# Maximum gap near the Fermi level, distance to the site's neighbours and change in volume per atom across point defects in crystals that contain silicon, as calculated

VASP 6.6.1 calculations at the PBEsol level supplied the maximum gap near the Fermi level, distance to the site's neighbours and change in volume per atom of the 12 point defects in crystals that contain silicon collected here.

| crystal | crystal structure | defect | max. gap near the Fermi level (eV) | mean distance to neighbours (Å) | change in volume (%) |
|---|---|---|---|---|---|
| Si | P6_3/mmc | Ge-doped, −1.5% biaxial strain in the (0001) plane, cell of 36 atoms | 0.291 | 2.368 | 0.1 |
| ZrSiC2 | R3m | In-doped, cell of 28 atoms | 1.032 | 2.295 | 2.8 |
| NaGaSi2O6 | C2/c | Cd-doped, cell of 40 atoms | 4.006 | 2.215 | 3.1 |
| Si3Ge3N8 | C2 | Sb-doped, cell of 28 atoms | 1.632 | 2.087 | 3.6 |
| Si3GeO8 | Cmmm | 16.7% Sb | 2.043 | 2.037 | 8.9 |
| TiSi6C7 | R3m | 5.56% Al | 0.561 | 1.995 | 0.8 |
| Si4SnC5 | R3m | Al-doped, cell of 40 atoms | 0.840 | 1.987 | 0.7 |
| ZnSiO3 | R32 | 25% Al | 3.459 | 1.921 | 1.3 |
| SiGeN2O | Cc | 25% Ga | 3.291 | 1.873 | 3.8 |
| SiGeO4 | P-42_1m | 3.12% N | 2.410 | 1.864 | 0.4 |
| SnSiO4 | Cmmm | 12.5% F, +0.8% biaxial strain in the (001) plane | 0.479 | 1.825 | 12.7 |
| SiO2 | C2 | Ge-doped, cell of 24 atoms | 5.168 | 1.739 | 1.3 |

Knowing the change in volume per atom of a crystal here says little about its maximum gap near the Fermi level. The largest change in volume per atom in the table belongs to SnSiO4 with 12.5% F, at 12.7 %, and the smallest change in volume per atom to Ge-doped Si, at 0.1 %.